This table gathers the longitudinal speed of sound, Poisson's ratio and Debye temperature of 10 crystals of space group Imm2 that contain phosphorus, all computed at the PBEsol level with VASP 6.6.1.

```
crystal    longitudinal speed of sound (km/s)  Poisson's ratio  elastic Debye temperature (K)
GaB2P3                                    8.6             0.19                         728.83
Ga3AsPN                                   5.7             0.27                         410.35
Al5As4P                                   6.1             0.27                         403.45
Al5As2P3                                  6.9             0.27                         458.47
Al5Sb4P                                   5.0             0.27                         308.49
Al3AsPN                                   7.2             0.29                         505.29
AlIn2SbP2                                 4.7             0.29                         286.87
AgSi2P3                                   6.3             0.31                         413.94
AlIn2P2N                                  5.5             0.31                         356.05
In3AsPN                                   4.5             0.32                         272.74
```

A higher longitudinal speed of sound usually goes along with a higher Debye temperature, although the pattern is not strict. The trend fails for Al5As4P against Ga3AsPN: Al5As4P leads in longitudinal speed of sound (6.1 km/s against 5.7 km/s), but its Debye temperature is lower (403.45 K against 410.35 K).

Averaged over the 3 crystals that contain indium, the longitudinal speed of sound is 4.9 km/s. For the remainder, the average is 6.5 km/s. In the series Al3AsPN 7.2 km/s, Ga3AsPN 5.7 km/s, In3AsPN 4.5 km/s, only one element changes, moving down a group of the periodic table, and the longitudinal speed of sound falls at every step.

Not every crystal in this list is known to be obtainable, and calculations of this sort cannot decide the question. A few exist only on paper.